The following table gathers calculated maximum atomic spin moment and formation energy for 9 crystals that contain cobalt. The calculations were performed in VASP 6.6.1 at the PBEsol level. The mean atomic mass is not a result of the calculations but follows directly from the chemical formula.

```
crystal            max. spin moment of an atom (μB)  mean atomic mass (u)  formation energy (eV/atom)
Sr4CoSbO8 (C2/m)                               0.68                  47.1                       -2.33
CoNi3H4 (Pm-3m)                                0.63                  29.9                       -0.10
Co2RuSi (Heusler)                              1.33                  61.8                       -0.07
Fe3Co2Ni7 (Amm2)                               2.75                  58.0                       -0.06
Co3Ni3Pt2 (C2/m)                               1.70                  92.9                       -0.02
FeCo6Ni (Pm)                                   2.44                  58.5                        0.02
Co2NiRh (Cmmm)                                 1.62                  69.9                        0.06
Co3Ni3Cu2 (Pmm2)                               1.64                  60.0                        0.08
InCo3Au3Sn (Pmm2)                              1.87                 125.2                        0.28
```

No crystal in the table exceeds InCo3Au3Sn in formation energy (0.28 eV/atom), and none falls below Sr4CoSbO8 (-2.33 eV/atom). In most cases, the crystal with the higher formation energy of a given pair is also the one with the higher mean atomic mass. Compare Co3Ni3Cu2 with Co3Ni3Pt2. With 0.08 eV/atom against -0.02 eV/atom, Co3Ni3Cu2 has a higher formation energy, yet its mean atomic mass of 60.0 u is lower than the 92.9 u of Co3Ni3Pt2. For the other crystals the mean formation energy is -0.71 eV/atom, while for the 6 that contain nickel it is 0.00 eV/atom.